# Crystals that contain gallium compared by band gap and effective electron mass

The table below lists the band gap and effective electron mass of 12 crystals that contain gallium, calculated with TASK in GPAW 26.7.0. All geometries come from an earlier relaxation with r2SCAN. No calculation is behind the mean atomic mass. It is fixed by the formula. Not all of these crystals are known to be makeable. Calculations of this kind do not settle the question, and some exist only on paper.

<table>
<tr><th>crystal</th><th>structure</th><th>band gap (eV)</th><th>mean atomic mass (u)</th><th>electron mass (mₑ)</th></tr>
<tr><td>GaAl3N4</td><td>P-4m2</td><td>4.535</td><td>26</td><td>0.36</td></tr>
<tr><td>GaBN2</td><td>P-4m2</td><td>4.192</td><td>27</td><td>0.43</td></tr>
<tr><td>GaAsS4</td><td>I-4</td><td>2.558</td><td>45</td><td>0.96</td></tr>
<tr><td>LiGaSeS</td><td>I2_12_12_1</td><td>4.148</td><td>47</td><td>0.52</td></tr>
<tr><td>Li2Ga2Se3S</td><td>C2</td><td>3.845</td><td>53</td><td>0.48</td></tr>
<tr><td>YGaIn2N4</td><td>Pm</td><td>1.538</td><td>56</td><td>0.17</td></tr>
<tr><td>GaBAs2</td><td>P-4m2</td><td>1.149</td><td>58</td><td>0.24</td></tr>
<tr><td>LiGaSe2</td><td>I-42d</td><td>3.642</td><td>59</td><td>0.44</td></tr>
<tr><td>GaCuSiSe4</td><td>I-4</td><td>2.370</td><td>68</td><td>0.35</td></tr>
<tr><td>Ga2CdSiAs4</td><td>I-42m</td><td>1.341</td><td>72</td><td>0.09</td></tr>
<tr><td>Ga2CdGeAs4</td><td>I-42m</td><td>0.932</td><td>78</td><td>0.06</td></tr>
<tr><td>NaGa2CuTe4</td><td>I-42m</td><td>0.604</td><td>92</td><td>0.13</td></tr>
</table>

As a general tendency, a larger band gap goes with a lower mean atomic mass in this table. One exception: Li2Ga2Se3S has the larger band gap (3.845 eV against 2.558 eV for GaAsS4), yet its mean atomic mass (53 u) is higher than that of GaAsS4 (45 u).